We calculated the outward shift of the neighbours, defect formation energy and maximum atomic spin moment of 13 lithium vacancies in crystals that contain oxygen with PBEsol, using VASP, and list them in the following table.

\begin{tabular}{lrrrrr}
\hline
crystal & crystal structure & defect & mean outward shift of neighbours (Å) & defect formation energy (eV) & max. spin moment of an atom (μB) \\
\hline
LiMnO2 & Fddd & Li vacancy, cell of 31 atoms & 0.14 & 2.4 & 3.45 \\
LiTaO3 & R-3 & Li vacancy, cell of 39 atoms & 0.09 & 5.6 & 0.06 \\
Li4GeO4 & Cmcm & Li vacancy (site 1 of 2), cell of 35 atoms & 0.10 & 4.3 & 0.13 \\
LiGaSiO4 & C2/m & Li vacancy, cell of 27 atoms & 0.05 & 5.2 & 0.12 \\
Li14P2N6O3 & P-3 & Li vacancy (9-fold site), cell of 24 atoms & -0.07 & 2.2 & 0.14 \\
Li3AlGa2O6 & C2/m & Li vacancy (site 2 of 2), cell of 35 atoms & 0.06 & 4.9 & 0.09 \\
NaLiTaNbO6 & R3 & Li vacancy, cell of 39 atoms & 0.09 & 5.5 & 0.07 \\
Li2HfMoO6 & R3 & Li vacancy (3-fold site), cell of 39 atoms & 0.17 & 5.0 & 0.11 \\
LiNO3 & R-3c & Li vacancy, cell of 39 atoms & 0.10 & 5.1 & 0.05 \\
LiCoO2 & R-3m & Li vacancy, cell of 27 atoms & 0.05 & 2.8 & 0.12 \\
Li2NbSbO6 & R-3 & Li vacancy, cell of 39 atoms & 0.10 & 5.1 & 0.10 \\
LiO & P6\_3/mmc & Li vacancy (site 2 of 2), cell of 31 atoms & 0.01 & 3.3 & 0.13 \\
NaLiTa2O6 & R3 & Li vacancy, cell of 39 atoms & 0.11 & 4.9 & 0.07 \\
\hline
\end{tabular}

The Li vacancy in LiMnO2 has the largest maximum atomic spin moment (3.45 μB) and the Li vacancy in LiNO3 the smallest maximum atomic spin moment (0.05 μB). Crystals with a higher defect formation energy tend to have a smaller maximum atomic spin moment. Exceptions exist. One is the Li vacancy in LiGaSiO4, whose defect formation energy of 5.2 eV is higher than the 4.9 eV of the Li vacancy in NaLiTa2O6, while its maximum atomic spin moment of 0.12 μB is larger than the 0.07 μB of the Li vacancy in NaLiTa2O6.

The defects are neutral, and their energies refer to atoms exchanged with the pure elements.